# Effective hole mass and density in crystals of space group R3m that contain phosphorus, calculated values

The table lists effective hole mass and density for 19 crystals of space group R3m that contain phosphorus. All values were calculated with PBEsol in Quantum ESPRESSO.

```
crystal      hole mass (mₑ)  density (g/cm³)
AlGaAsP               0.222             3.92
AlGa6As4P3            0.165             4.61
Ga5As2P3              0.154             4.66
AlGa3P4               0.233             3.70
InSiP                 0.204             4.10
B12SbP                0.652             3.55
Al3Ga2As3P2           0.223             3.87
AlInP2                0.247             3.72
B4Sb2AsP              0.235             5.37
AlIn6As2P5            0.101             4.77
Rb2K2ZnP2             2.105             2.55
Ga4As3P               0.103             5.04
Al7InP8               0.392             2.73
Al2In3P5              0.232             3.95
AlGaIn2P4             0.209             4.10
Al3InP4               0.333             3.07
Ga4InAs2P3            0.141             4.77
Al4AsP3               0.331             2.72
Al2SbP                0.225             3.50
```

A larger effective hole mass mostly goes with a lower density in this table. Compare B4Sb2AsP with InSiP. B4Sb2AsP has the larger effective hole mass (0.235 mₑ against 0.204 mₑ), but its density is higher (5.37 g/cm³ against 4.10 g/cm³). B4Sb2AsP has the highest density in the table, 5.37 g/cm³. Rb2K2ZnP2 has the lowest density, 2.55 g/cm³.